**Computed longitudinal speed of sound and band gap of crystals of three elements**

Here are longitudinal speed of sound and band gap for 18 crystals of three elements. The calculations used PBE and were carried out in GPAW.

| crystal | longitudinal speed of sound (km/s) | band gap (eV) |
|---|---|---|
| HgCdTe2 (P3m1) | 2.810 | 0.00 |
| Na2NiF6 (Fm-3m) | 3.738 | 1.58 |
| Na4ClF3 (Pm-3m) | 5.231 | 5.47 |
| BaPb3Te4 (Pm-3m) | 2.943 | 0.98 |
| Ni2SbAs (P-6m2) | 4.664 | 0.00 |
| Ti2MoB6 (R-3m) | 10.319 | 0.00 |
| In2SbAs (P-4m2) | 3.655 | 0.00 |
| CsK3Cl4 (Pm-3m) | 3.394 | 4.62 |
| Cs2SnI6 (Fm-3m) | 1.628 | 0.26 |
| Ta4C3N (Pm-3m) | 6.474 | 0.00 |
| RbMnF3 (cubic perovskite) | 4.854 | 2.70 |
| Sc3SnB (Pm-3m) | 6.364 | 0.00 |
| Ca2SeS (P4/mmm) | 5.586 | 2.24 |
| KNaH2 (P4/mmm) | 5.007 | 2.51 |
| LiBeP (P4/nmm) | 7.816 | 1.17 |
| VMoC2 (P4/mmm) | 8.927 | 0.00 |
| SiGe5C2 (P-42m) | 6.103 | 0.00 |
| K3NaH4 (Pm-3m) | 4.700 | 2.23 |

Sorting by longitudinal speed of sound gives no clear order in band gap. The longitudinal speed of sound ranges from 1.628 km/s for Cs2SnI6 to 10.319 km/s for Ti2MoB6.

Band gaps calculated with PBE are usually smaller than measured ones.